For 8 crystals of space group P4/mmm that contain iodine, lattice parameter a and maximum zone-centre phonon frequency without LO shift were calculated with PBE in the unnamed plane-wave code and are given in the table.

<table>
<tr><th>crystal</th><th>a (Å)</th><th>max. phonon at Γ, no LO shift (cm⁻¹)</th></tr>
<tr><td>Cs2SnPbI6</td><td>6.358</td><td>107.4</td></tr>
<tr><td>Rb2SnPbI6</td><td>6.337</td><td>110.1</td></tr>
<tr><td>K2SnPbI6</td><td>6.325</td><td>112.3</td></tr>
<tr><td>Tl2SnPbI6</td><td>6.296</td><td>113.4</td></tr>
<tr><td>K2CaIN</td><td>5.835</td><td>366.2</td></tr>
<tr><td>Na2CaIN</td><td>4.960</td><td>296.0</td></tr>
<tr><td>Cs2ZrI2F4</td><td>4.708</td><td>535.9</td></tr>
<tr><td>CaAg2IN</td><td>4.533</td><td>376.0</td></tr>
</table>

Where the lattice parameter a was larger, the maximum zone-centre phonon frequency without LO shift was mostly lower. K2CaIN and Na2CaIN did not fit the tendency. K2CaIN had the larger lattice parameter a, 5.835 Å against 4.960 Å, and still the higher maximum zone-centre phonon frequency without LO shift, 366.2 cm⁻¹ against 296.0 cm⁻¹.

With one element moving down its group, as in K2SnPbI6 112.3 cm⁻¹, Rb2SnPbI6 110.1 cm⁻¹, Cs2SnPbI6 107.4 cm⁻¹, the maximum zone-centre phonon frequency without LO shift fell every time. Of the crystals listed, Cs2ZrI2F4 had the highest maximum zone-centre phonon frequency without LO shift, 535.9 cm⁻¹, and Cs2SnPbI6 the lowest maximum zone-centre phonon frequency without LO shift, 107.4 cm⁻¹.